## Calculated maximum zone-centre phonon frequency without LO shift and Debye temperature for crystals that contain lead

Each of the 16 crystals that contain lead in the table was calculated with SevenNet-0 in SevenNet, and the table gives the resulting maximum zone-centre phonon frequency without LO shift and Debye temperature.

```
crystal             structure  max. phonon at Γ, no LO shift (cm⁻¹)  elastic Debye temperature (K)
Cu2SnPbTe4                I-4                                 170.8                         109.77
Zr3Cu4Pb2               P-62m                                 196.4                         177.30
SnPb4Se3S2               R-3m                                 196.6                         181.30
InFe2Co4Pb               R-3m                                 207.0                         264.04
PtPb3Te2Se2                Pm                                 209.9                         127.06
Pb2ClF3                   R3m                                 293.8                         170.92
CsNaPb2F6                  R3                                 349.7                         156.31
Si5Sn2Pb                P-42m                                 393.2                         215.67
ZnPdPb2O6                  R3                                 466.5                         293.84
CsLaPb2O6              P4/mmm                                 533.7                         342.35
BaSrPb2O6                Cmmm                                 549.5                         337.35
SrPbO3       cubic perovskite                                 568.6                         377.96
Ba2Zr3PbO9             P4/mmm                                 735.7                         465.18
Si5Ge3PbC3                 Cm                                 768.3                         297.69
SrTi2PbO6                I4mm                                 782.3                         361.50
MgPbB4C4                 P2/m                                1089.9                         475.15
```

Among these crystals, MgPbB4C4 has the highest Debye temperature, 475.15 K, and Cu2SnPbTe4 has the lowest, 109.77 K. On the whole, maximum zone-centre phonon frequency without LO shift and Debye temperature rise together in this table: where the maximum zone-centre phonon frequency without LO shift is higher, the Debye temperature is mostly higher too. The tendency does not hold for PtPb3Te2Se2 and Zr3Cu4Pb2. Although the maximum zone-centre phonon frequency without LO shift of PtPb3Te2Se2 is higher (209.9 cm⁻¹ compared with 196.4 cm⁻¹), its Debye temperature of 127.06 K is lower than the 177.30 K of Zr3Cu4Pb2. Averaged over the 6 crystals that contain oxygen, the Debye temperature is 363.03 K, while the remaining crystals average 217.52 K.